We consider 10 crystals of space group P3m1. Their density, density of states near the Fermi level and volume per atom were calculated with GPAW at the PBE level and are listed below. Of the quantities listed, only the mean atomic mass is obtained from the formula rather than from the calculations.

| crystal | density (g/cm³) | DOS within 0.2 eV of the Fermi level (states/eV per atom) | mean atomic mass (u) | volume per atom (Å³) |
|---|---|---|---|---|
| Nb3Al2WC2 | 7.845 | 0.38 | 68 | 14.303 |
| Si3Ge4Sn | 4.290 | 0.09 | 62 | 23.876 |
| SiGe3Sn4 | 5.106 | 0.03 | 90 | 29.300 |
| PtTeSe | 9.529 | 0.34 | 134 | 23.332 |
| Hf5TaC4 | 12.361 | 0.51 | 112 | 15.065 |
| Nb3W2Mo | 12.192 | 0.65 | 124 | 16.852 |
| ZrHfWN3 | 12.161 | 0.44 | 83 | 11.279 |
| HfTaVC3 | 11.277 | 0.29 | 74 | 10.956 |
| TaVMo | 11.432 | 1.10 | 109 | 15.874 |
| GaAuSe2 | 6.556 | 0.28 | 106 | 26.898 |

TaVMo shows the highest density of states near the Fermi level in the table (1.10 states/eV per atom), while the lowest belongs to SiGe3Sn4 (0.03 states/eV per atom). A tendency can be seen in the table: a higher density of states near the Fermi level mostly comes with a higher density. An exception is Nb3Al2WC2. Its density of states near the Fermi level of 0.38 states/eV per atom exceeds the 0.29 states/eV per atom of HfTaVC3, but its density, 7.845 g/cm³, is lower than that of HfTaVC3, 11.277 g/cm³. Separating the 3 crystals that contain tantalum from the others gives mean densities of states near the Fermi level of 0.63 states/eV per atom and 0.32 states/eV per atom, respectively.